For 13 crystals that contain phosphorus we collect here the minimum direct gaps, obtained from calculations with GLLB-SC in GPAW. The geometries used here come from an earlier relaxation with r2SCAN. Only the mean atomic mass is not a calculated quantity here. It is determined by the chemical formula.

| crystal | structure | minimum direct gap (eV) | mean atomic mass (u) |
|---|---|---|---|
| BaMg2P2 | P-3m1 | 3.10 | 49.6 |
| Ba3AsPO8 | R3m | 7.84 | 49.7 |
| GaP | wurtzite | 2.25 | 50.3 |
| Na3AlP2 | Ibam | 3.63 | 26.3 |
| Ag3SnP7 | P2_1/m | 1.17 | 59.9 |
| In2AsP | P-4m2 | 0.59 | 83.9 |
| Al2AsP | P-4m2 | 2.54 | 40.0 |
| Li5PS4Cl2 | Amm2 | 4.82 | 22.1 |
| AlP | zinc blende | 4.74 | 29.0 |
| Ba2TlPCl2 | P-6m2 | 2.04 | 96.8 |
| AlGa2P3 | P3m1 | 3.09 | 43.2 |
| Ga6As5P | Cm | 1.28 | 68.7 |
| AlP | P4_2/mnm | 3.22 | 29.0 |

- The mean atomic mass and the minimum direct gap broadly run against each other: where the mean atomic mass is higher, the minimum direct gap is usually smaller.
- The tendency breaks down for Ba3AsPO8 and AlP (P4_2/mnm): Ba3AsPO8 has the higher mean atomic mass of the two (49.7 u against 29.0 u), yet its minimum direct gap (7.84 eV) is larger than that of AlP (P4_2/mnm) (3.22 eV).
- It is instructive to look at BaMg2P2 and Ba3AsPO8. Their mean atomic mass hardly differs (49.6 u, 49.7 u), but the minimum direct gap of BaMg2P2 is 3.10 eV and that of Ba3AsPO8 is 7.84 eV.

Calculations of this kind do not tell us whether all of these crystals can be made, and some of them exist only on paper.